The band gap, effective hole mass and effective electron mass given here for 17 crystals that contain oxygen were obtained by calculation, with LDA as the method and CP2K 2026.2 as the code. A prior relaxation with PBE provided the crystal structures on which these calculations are based. The mean atomic mass listed here is derived from the formula, not computed by the workflow.

```
crystal             band gap (eV)  mean atomic mass (u)  hole mass (mₑ)  electron mass (mₑ)
Cu3AgO2 (R-3m)                0.6                 55.08            0.55                0.95
Sc4ZrTi2O12 (R-3)             2.9                 29.41            1.20                2.37
La2MgO4 (I4/mmm)              2.3                 52.30            1.91                0.48
MgZn7O8 (R3m)                 0.7                 38.12            0.45                0.14
Zn2As2O7 (C2/m)               1.6                 35.69            1.61                0.27
AlGaIn2O6 (Cm)                1.3                 42.23            3.35                0.21
FeAsO3 (R3m)                  1.0                 35.75            1.50                4.35
Ti3Bi4O12 (C2/m)              1.5                 61.66            1.65                0.43
Zn3GaInO6 (R3m)               0.8                 43.33            0.84                0.16
Zn2P2O7 (C2/m)                3.4                 27.70            1.40                0.41
MgSiO3 (C2/m)                 4.3                 20.08            2.72                0.41
CaLaTlMoO6 (F-43m)            1.5                 57.53            1.04                0.65
Ga6BiPO14 (R3m)               0.8                 40.10            3.91                0.52
Zn3Ga2O6 (R3m)                0.8                 39.23            0.84                0.16
LaGaO3 (R-3c)                 3.1                 51.33            1.36                0.47
Mg3Zn5O8 (Imm2)               1.5                 32.99            0.94                0.23
ScInO3 (R-3)                  2.9                 41.55            1.81                0.43
```

Looking at the effective electron mass column, FeAsO3 stands at the top with 4.35 mₑ, whereas MgZn7O8, at 0.14 mₑ, has the smallest effective electron mass of the table. No clear connection between the effective electron mass and the effective hole mass can be seen in these results.